Defect formation energy and maximum shift of a host atom of point defects in crystals that contain iron

Using UPET 0.3.1 and PET-OMat-S, we calculated the defect formation energy and maximum shift of a host atom of 8 point defects in crystals that contain iron, and the table that follows lists them for each crystal.

```
crystal	crystal structure	defect	defect formation energy (eV)	max. shift of a host atom (Å)
Cs2CdFeC6N6	Fm-3m	C-on-N antisite, cell of 32 atoms	3.69	0.15
Fe	fcc	H interstitial, cell of 28 atoms	0.17	0.06
Mn3Fe3Ge2	Amm2	C interstitial, cell of 33 atoms	-0.02	0.11
Fe6Co5Ni	Pmmm	Co vacancy (site 2 of 3), cell of 23 atoms	1.47	0.09
Fe2CoNiB4	Pm	Fe-on-Ni antisite, cell of 32 atoms	-0.22	0.04
FeS2	Pnnm	Cu interstitial, cell of 25 atoms	2.96	0.20
FeCo2Si	Heusler	Si-on-Fe antisite, cell of 32 atoms	-0.46	0.05
Fe6PdPt	P4/mmm	Fe vacancy (site 2 of 2), cell of 31 atoms	1.33	0.07
```

The maximum shift of a host atom ranges from 0.04 Å for the Fe-on-Ni antisite in Fe2CoNiB4 up to 0.20 Å for the Cu interstitial in FeS2. Crystals with a higher defect formation energy tend to have a larger maximum shift of a host atom as well. Not every pair follows the trend. Compare the Fe vacancy in Fe6PdPt and the C interstitial in Mn3Fe3Ge2: the defect formation energy is 1.33 eV for the Fe vacancy in Fe6PdPt and −0.02 eV for the C interstitial in Mn3Fe3Ge2, while the maximum shift of a host atom is 0.07 Å and 0.11 Å, so here the maximum shift of a host atom is smaller for the crystal whose defect formation energy is higher. We treat every defect as neutral and compute its energy for atoms exchanged with the pure elements.